### Point defects in crystals that contain silicon: distance to the site's neighbours, change in volume per atom and substitution energy

Below you find the distance to the site's neighbours, change in volume per atom and substitution energy of 17 point defects in crystals that contain silicon. None of these values were measured. They were calculated with SevenNet-l3i5 in SevenNet.

```
crystal      crystal structure                                                               defect  mean distance to neighbours (Å)  change in volume (%)  substitution energy (eV)
SiPb                  wurtzite                                           In-doped, cell of 36 atoms                           2.6942                -0.637                     -0.43
SiGe11                    P3m1                                           Tl-doped, cell of 48 atoms                           2.6698                 1.488                      0.68
CuAgHgSiSe4                I-4                                           Au-doped, cell of 32 atoms                           2.6525                -1.105                      0.63
Co3IrSi3Ge                  R3                                           Cu-doped, cell of 32 atoms                           2.6018                -0.517                      1.33
Si3Sn                     P3m1                                           Sb-doped, cell of 36 atoms                           2.5988                -0.058                      0.13
SiP2                      Pa-3                                           Ge-doped, cell of 24 atoms                           2.5092                 1.375                      0.53
Ni3PtSi4                    Pm                                           Co-doped, cell of 32 atoms                           2.4871                -0.203                     -0.13
ZnCu2SiSe4                 I-4                                           Al-doped, cell of 32 atoms                           2.4453                -0.031                     -0.15
Li2Si                     R-3m                                           Ge-doped, cell of 24 atoms                           2.3660                 0.669                     -0.22
Si7Ge                       R3  P-doped, −1.5% biaxial strain in the (0001) plane, cell of 32 atoms                           2.3586                -0.299                     -0.45
Si5GeSnC5                 P3m1                                           Bi-doped, cell of 48 atoms                           2.2551                 2.734                      4.12
Si5C                     I-4m2                                           Co-doped, cell of 54 atoms                           2.1894                -2.022                     -0.80
Si3N4                   P6_3/m                                            S-doped, cell of 42 atoms                           2.1224                 2.844                      3.05
SnGeSiC                   P3m1                                           As-doped, cell of 36 atoms                           2.0469                -0.554                      0.49
Si5GeC6                   P3m1                                            B-doped, cell of 48 atoms                           2.0058                 0.653                      1.01
VSi3C4                    P3m1                                            B-doped, cell of 32 atoms                           1.9974                 1.317                      1.36
Si5GeN8                    I-4                                            C-doped, cell of 28 atoms                           1.8068                 1.121                      2.89
```

Which crystal has the highest substitution energy? The answer is Bi-doped Si5GeSnC5, with 4.12 eV. The lowest substitution energy is found for Co-doped Si5C, with -0.80 eV. Now compare the substitution energy with the change in volume per atom. Crystals with a higher substitution energy mostly have a larger change in volume per atom as well. This is a tendency, not a strict rule. Not every crystal follows this trend. Compare Au-doped CuAgHgSiSe4 with Ge-doped Li2Si. Au-doped CuAgHgSiSe4 has the higher substitution energy of the two, 0.63 eV against -0.22 eV. Yet its change in volume per atom is smaller, -1.105 % against 0.669 %.